For 12 crystals of two elements, the table gives the density and volume per atom as rev-vdW-DF2 calculations in Quantum ESPRESSO 7.5 yield them. The mean atomic mass does not come from the calculations but follows directly from the formula.

```json
[
  {"crystal": "HfN (rock salt)", "mean atomic mass (u)": 96.25, "density (g/cm³)": 13.81, "volume per atom (Å³)": 11.58},
  {"crystal": "CuPd (CsCl type)", "mean atomic mass (u)": 84.98, "density (g/cm³)": 10.60, "volume per atom (Å³)": 13.31},
  {"crystal": "PdTe2 (Pa-3)", "mean atomic mass (u)": 120.54, "density (g/cm³)": 8.09, "volume per atom (Å³)": 24.74},
  {"crystal": "AlPd (CsCl type)", "mean atomic mass (u)": 66.70, "density (g/cm³)": 7.72, "volume per atom (Å³)": 14.35},
  {"crystal": "ZnO (rock salt)", "mean atomic mass (u)": 40.69, "density (g/cm³)": 6.81, "volume per atom (Å³)": 9.92},
  {"crystal": "InN (zinc blende)", "mean atomic mass (u)": 64.41, "density (g/cm³)": 6.80, "volume per atom (Å³)": 15.72},
  {"crystal": "TlI (rock salt)", "mean atomic mass (u)": 165.64, "density (g/cm³)": 6.44, "volume per atom (Å³)": 42.72},
  {"crystal": "HgCl2 (P4_2/nmc)", "mean atomic mass (u)": 90.50, "density (g/cm³)": 5.37, "volume per atom (Å³)": 28.00},
  {"crystal": "GeSe (P6_3mc)", "mean atomic mass (u)": 75.80, "density (g/cm³)": 5.22, "volume per atom (Å³)": 24.11},
  {"crystal": "HfBr4 (P2/c)", "mean atomic mass (u)": 99.62, "density (g/cm³)": 5.13, "volume per atom (Å³)": 32.23},
  {"crystal": "NbS2 (P6_3/mmc)", "mean atomic mass (u)": 52.34, "density (g/cm³)": 4.45, "volume per atom (Å³)": 19.51},
  {"crystal": "WCl6 (Im-3m)", "mean atomic mass (u)": 56.65, "density (g/cm³)": 2.72, "volume per atom (Å³)": 34.53}
]
```

A higher density usually goes with a smaller volume per atom, although the trend is not strict. Compare TlI with NbS2: the density of TlI, 6.44 g/cm³, exceeds that of NbS2, 4.45 g/cm³, yet the volume per atom of TlI, 42.72 Å³, is larger than the 19.51 Å³ of NbS2. The higher density of TlI compared with NbS2 comes from heavier atoms: its mean atomic mass is 165.64 u, against 52.34 u. This outweighs its larger volume per atom. The volume per atom ranges from 9.92 Å³ for ZnO to 42.72 Å³ for TlI.